Calculated values of the minimum direct gaps are presented for 11 crystals of three elements. The calculations were carried out with VASP at the PBE+D3(BJ) level. Structural relaxation was carried out beforehand at the PBE level. The mean atomic mass listed in the table is obtained from the composition alone and not from the calculations.

| crystal | minimum direct gap (eV) | mean atomic mass (u) |
|---|---|---|
| CuAg3I4 (R-3m) | 0.30 | 111.8 |
| InCuO2 (R-3m) | 0.64 | 52.6 |
| Ga5As2P3 (R3m) | 0.85 | 59.1 |
| Ga2HgS4 (I-4) | 1.52 | 66.9 |
| SnSiO4 (P-42_1m) | 1.72 | 35.1 |
| LiBiI4 (Imma) | 1.74 | 120.6 |
| AlGa2P3 (Imm2) | 1.97 | 43.2 |
| BiPO5 (Cc) | 2.17 | 45.7 |
| Al4AsP3 (R3m) | 2.25 | 34.5 |
| BeGa2O4 (P2_1/m) | 2.78 | 30.4 |
| SrCa2F6 (Immm) | 7.07 | 31.3 |

The minimum direct gap and the mean atomic mass broadly move in opposite directions: where the former is larger, the latter is usually lower. Comparing LiBiI4 with InCuO2 illustrates a departure from the trend. With a minimum direct gap of 1.74 eV against 0.64 eV, LiBiI4 might be expected to follow the pattern, yet its mean atomic mass of 120.6 u is higher than the 52.6 u found for InCuO2. SnSiO4 and LiBiI4 have nearly the same minimum direct gap (1.72 eV and 1.74 eV) but clearly different values of the mean atomic mass (35.1 u and 120.6 u).